Fermi velocity, mean nearest-neighbour distance, density of states near the Fermi level and maximum zone-centre phonon frequency without LO shift across a set of crystals of space group P4/mmm

We have now calculated the Fermi velocity, mean nearest-neighbour distance, density of states near the Fermi level and maximum zone-centre phonon frequency without LO shift for 12 crystals of space group P4/mmm, using r2SCAN in the unnamed plane-wave code, and the results are collected in the table.

| crystal | mean Fermi velocity (×10⁵ m/s) | mean nearest-neighbour distance (Å) | DOS within 0.2 eV of the Fermi level (states/eV per atom) | max. phonon at Γ, no LO shift (cm⁻¹) |
|---|---|---|---|---|
| TiAlN2 | 6.68 | 2.07 | 0.249 | 616.04 |
| ZrHfSiC | 4.99 | 2.52 | 0.154 | 468.27 |
| Al2CoAg | 8.63 | 2.55 | 0.230 | 363.25 |
| Cu2RuMo | 3.61 | 2.56 | 0.711 | 254.22 |
| Co2RuMo | 3.71 | 2.57 | 0.688 | 239.46 |
| NbCo2Rh | 3.48 | 2.61 | 0.696 | 254.91 |
| ZnAg | 15.14 | 2.72 | 0.233 | 157.03 |
| TiAl2W | 3.44 | 2.75 | 0.638 | 319.85 |
| PtIr | 4.66 | 2.75 | 1.314 | 188.90 |
| Ta2RuW | 4.26 | 2.76 | 0.353 | 214.48 |
| HfTi3 | 2.95 | 2.92 | 1.606 | 217.62 |
| Y2ZnPt | 5.15 | 3.03 | 0.530 | 188.20 |

The mean nearest-neighbour distance is largest for Y2ZnPt and smallest for TiAlN2, with values of 3.03 Å and 2.07 Å. Where the maximum zone-centre phonon frequency without LO shift is higher, the mean nearest-neighbour distance is usually smaller. Compare HfTi3 with ZnAg. The maximum zone-centre phonon frequency without LO shift is higher for HfTi3 (217.62 cm⁻¹ against 157.03 cm⁻¹), but the mean nearest-neighbour distance of HfTi3 is larger (2.92 Å against 2.72 Å). Likewise, TiAl2W has a higher maximum zone-centre phonon frequency without LO shift than Co2RuMo (319.85 cm⁻¹ and 239.46 cm⁻¹), while its mean nearest-neighbour distance is larger, with 2.75 Å for TiAl2W and 2.57 Å for Co2RuMo.